This page collects calculated formation energy and band gap for 12 crystals of space group Cm. The calculations used rev-vdW-DF2 as implemented in Quantum ESPRESSO. The mean atomic mass is not a calculated result. It follows from the formula.

| crystal | formation energy (eV/atom) | band gap (eV) | mean atomic mass (u) |
|---|---|---|---|
| AlGaBSb3 | 0.2665 | 0.000 | 78.8 |
| Ge2Sb4Te7Se | -0.1188 | 0.249 | 114.6 |
| InGeSbTe4 | -0.1565 | 0.000 | 117.1 |
| Ta2W2Te7S | -0.2480 | 0.000 | 137.9 |
| WMo3Te6Se2 | -0.3003 | 0.674 | 116.3 |
| Mo4Te5Se3 | -0.3707 | 0.482 | 104.9 |
| BiSbS4 | -0.3745 | 0.914 | 76.5 |
| GaB2PN2 | -0.3841 | 1.018 | 25.1 |
| Sn4Se5S3 | -0.3945 | 0.581 | 80.5 |
| Mg2Ge2Te3Se3 | -0.3989 | 0.000 | 81.4 |
| B6SbN5 | -0.7155 | 0.000 | 21.4 |
| B5SbN6 | -0.9405 | 2.778 | 21.7 |

Across the table the formation energy ranges from -0.9405 eV/atom for B5SbN6 to 0.2665 eV/atom for AlGaBSb3. The formation energy and the mean atomic mass tend to rise together: where the formation energy is higher, the mean atomic mass is usually higher. Compare AlGaBSb3 and WMo3Te6Se2: the formation energy of AlGaBSb3 is higher (0.2665 eV/atom against -0.3003 eV/atom), while its mean atomic mass of 78.8 u is lower than the 116.3 u of WMo3Te6Se2. The mean formation energy is -0.6800 eV/atom for the 3 crystals that contain nitrogen and -0.2329 eV/atom for all others.